## Defect formation energy and density of states near the Fermi level for a set of point defects in crystals that contain zinc: calculated values

This section reports calculated defect formation energy and density of states near the Fermi level for 7 point defects in crystals that contain zinc. All values were obtained with r2SCAN as implemented in VASP 6.6.1.

```
crystal,crystal structure,defect,defect formation energy (eV),DOS within 0.4 eV of the Fermi level (states/eV per atom)
ZnSnAs2,R3m,"As-on-Zn antisite, cell of 28 atoms",2.33,0.19
Zn5Cd,P-6m2,"Zn vacancy (site 3 of 3), cell of 23 atoms",0.22,0.24
Zn3Al2Pt3,Pm,"Pt vacancy (site 2 of 3), cell of 31 atoms",1.70,0.27
MgZnAg6,P4/mmm,"Zn-on-Mg antisite, cell of 32 atoms",0.52,0.27
La2MgZn3Al4,P-4m2,"Mg-on-La antisite, cell of 30 atoms",3.03,0.33
ScZn,CsCl type,"Zn vacancy, cell of 31 atoms",0.91,0.80
HfZn2,cubic Laves,"Hf-on-Zn antisite, cell of 24 atoms",1.56,0.85
```

Sorting the crystals by defect formation energy does not bring out any consistent trend in the density of states near the Fermi level. All defects are treated as neutral, and their energies refer to atoms exchanged with the pure elements.